Mean nearest-neighbour distance, Poisson's ratio and shear modulus of crystals that contain oxygen

The table below lists 9 crystals that contain oxygen with their mean nearest-neighbour distance, Poisson's ratio and shear modulus, all of them calculated with PW91 in SIESTA.

```
crystal,structure,mean nearest-neighbour distance (Å),Poisson's ratio,shear modulus (GPa)
Li4H3IO3,P2_1/m,1.504,0.31,8.6
Ag2ReTcO8,I-4,1.884,0.38,12.5
LiNbO3,R-3,1.955,0.29,39.7
MgZnIn4O8,F-43m,2.107,0.32,56.1
SrTi2PbO6,Fm-3m,2.138,0.25,107.9
Sr2NbSnO6,P4/mmm,2.209,0.23,73.4
Ba2SnPbO6,P4/mmm,2.295,0.23,73.4
Ba3In2Cl2O5,I4/mmm,2.479,0.30,29.3
SnO,rock salt,2.571,0.35,33.0
```

If you sort by Poisson's ratio, the shear moduli tend to drop as you go, so a higher Poisson's ratio mostly goes with a lower shear modulus. The tendency does not hold for every pair. MgZnIn4O8 has the higher Poisson's ratio (0.32 against 0.30 for Ba3In2Cl2O5), yet its shear modulus of 56.1 GPa is higher than that of Ba3In2Cl2O5, at 29.3 GPa.

Whether all of these crystals can be made is not something this kind of calculation shows, and some of them exist only on paper.